The band gaps given here for 13 crystals that contain sulfur are results of r2SCAN calculations run in VASP 6.6.1. The structures were not relaxed with the method used here but with PBE. The mean atomic mass follows from the chemical formula alone.

| crystal | structure | mean atomic mass (u) | band gap (eV) |
|---|---|---|---|
| PtGe3Se3S | R3m | 85.24 | 0.00 |
| BaRuSO2 | P4/mmm | 60.49 | 0.00 |
| Sn3Te2S | P3m1 | 107.23 | 0.00 |
| Ga4In4TeSe6S | Amm2 | 85.73 | 0.00 |
| NaBiS2 | P4/mmm | 74.02 | 0.00 |
| V4GaS8 | F-43m | 40.77 | 0.00 |
| MoTeSO9 | Amm2 | 33.30 | 0.23 |
| CdPbTeS | Pmmn | 119.82 | 0.36 |
| Cd2TeS | P3m1 | 96.12 | 0.44 |
| La4TeS3O4 | Cm | 70.28 | 1.04 |
| TaCu2AgTe2S2 | P2 | 91.90 | 1.51 |
| Al2Tl2SO3 | R-3m | 67.85 | 1.92 |
| CsLaS2 | R-3m | 83.98 | 2.85 |

With a mean atomic mass of 85.24 u, PtGe3Se3S is close to CsLaS2 at 83.98 u. The band gap of PtGe3Se3S, 0.00 eV, differs clearly from the 2.85 eV of CsLaS2. In this set, the band gap does not follow the mean atomic mass in any clear way.